Set: 13 crystals that contain germanium. Quantities: volumes per atom. Source: r2SCAN calculations in VASP. Mean atomic mass comes from the formula, not from the calculations.

| crystal | structure | volume per atom (Å³) | mean atomic mass (u) |
|---|---|---|---|
| AlCoGe | P4_2/mmc | 14.40 | 52.8 |
| TiVGe2 | Immm | 15.07 | 61.0 |
| Ge7Sn3Pb2 | Cm | 28.73 | 106.6 |
| Zn2GeSnAs4 | I-4 | 23.92 | 77.7 |
| SrGeTeSe6 | P312 | 29.11 | 84.6 |
| Ge2Sb2Te4Se | Cm | 31.23 | 108.7 |
| LaTaSiGeO8 | I-4m2 | 12.31 | 45.7 |
| ScCo6Ge6 | P6/mmm | 12.84 | 64.2 |
| SiGe5 | P3m1 | 22.31 | 65.2 |
| Sr2MgGe2O7 | P-42_1m | 14.85 | 38.1 |
| CaGeO3 | cubic perovskite | 10.45 | 32.1 |
| Si5GeSn2 | Pm | 23.82 | 56.3 |
| W2Si3Ge | Cm | 13.83 | 87.4 |

The volume per atom spans from 10.45 Å³ for CaGeO3 to 31.23 Å³ for Ge2Sb2Te4Se. In most cases, where the volume per atom is larger, the mean atomic mass is higher. Si5GeSn2 goes against this. Its volume per atom is larger than that of W2Si3Ge (23.82 Å³ against 13.83 Å³). Yet its mean atomic mass is lower (56.3 u against 87.4 u). Split the table by whether the crystals contain oxygen. The 3 that do have a mean volume per atom of 12.54 Å³. The others have 21.53 Å³.